Here we look at 9 films that contain cobalt. Their density of states near the Fermi level and net spin moment per atom, as listed below, are results of calculations with PBE, performed in GPAW 26.7.0 with local orbitals.

```
crystal         crystal structure    film  DOS within 0.2 eV of the Fermi level (states/eV per atom)  net moment per atom (μB)
Al2CoRh(110)               P4/mmm   6.2 Å                                                      0.575                      0.09
Al3CoCuRu(010)               Amm2   4.1 Å                                                      0.810                      0.07
CoCu(100)                    C2/m   8.2 Å                                                      0.850                      0.85
FeCo(010)                    Cmmm   4.0 Å                                                      0.905                      2.36
FeCoB2(010)                  Amm2   4.3 Å                                                      0.914                      0.53
Co2Si(010)                   Pnma   7.4 Å                                                      0.948                      0.54
CoAg(11-20)                  R-3m   5.4 Å                                                      1.231                      0.91
FeCo2(0001)                 P-3m1  12.3 Å                                                      1.236                      1.94
FeCo3(110)                 P4/mmm   7.1 Å                                                      1.290                      1.99
```

Of the crystals in the table, FeCo3(110) has the highest density of states near the Fermi level, 1.290 states/eV per atom, and Al2CoRh(110) has the lowest, 0.575 states/eV per atom. When we compare net spin moment per atom and density of states near the Fermi level, we find that the two tend to rise together: a larger net spin moment per atom mostly goes with a higher density of states near the Fermi level.

The trend does not hold for FeCo(010) and CoAg(11-20). Although the net spin moment per atom of FeCo(010) is larger (2.36 μB compared with 0.91 μB), its density of states near the Fermi level of 0.905 states/eV per atom is lower than the 1.231 states/eV per atom of CoAg(11-20). Of the crystals in the table, 4 contain iron. Their mean density of states near the Fermi level is 1.086 states/eV per atom, whereas the remaining crystals have a mean of 0.883 states/eV per atom.